We calculated the maximum atomic spin moment and maximum gap near the Fermi level of 8 point defects in crystals that contain selenium with LAK, using VASP. The values are collected below. Before these calculations, all structures had been relaxed with r2SCAN.

```
crystal     crystal structure                      defect  max. spin moment of an atom (μB)  max. gap near the Fermi level (eV)
VAg3Se3S                  R3m  Cl-doped, cell of 32 atoms                               1.3                               0.696
NaInSe2                  R-3m  Pb-doped, cell of 28 atoms                               0.1                               1.272
Mg3Te2Se                I-4m2                    16.7% Mn                               4.4                               2.663
W2Mo2Se3S5                  –              16.7% I, sheet                               0.8                               0.746
Mg2SeS                    R3m  In-doped, cell of 28 atoms                               0.3                               2.122
Cd2TeSe                   R3m  Sb-doped, cell of 28 atoms                               0.2                               0.412
MnSe2O6                P2_1/c                    12.5% Sb                               2.9                               1.246
Sn2SeO3                  R-3m   P-doped, cell of 24 atoms                               0.4                               0.951
```

Knowing the maximum gap near the Fermi level of a crystal in this table says little about its maximum atomic spin moment. Mg3Te2Se with 16.7% Mn has the largest maximum gap near the Fermi level, at 2.663 eV. Sb-doped Cd2TeSe has the smallest, at 0.412 eV.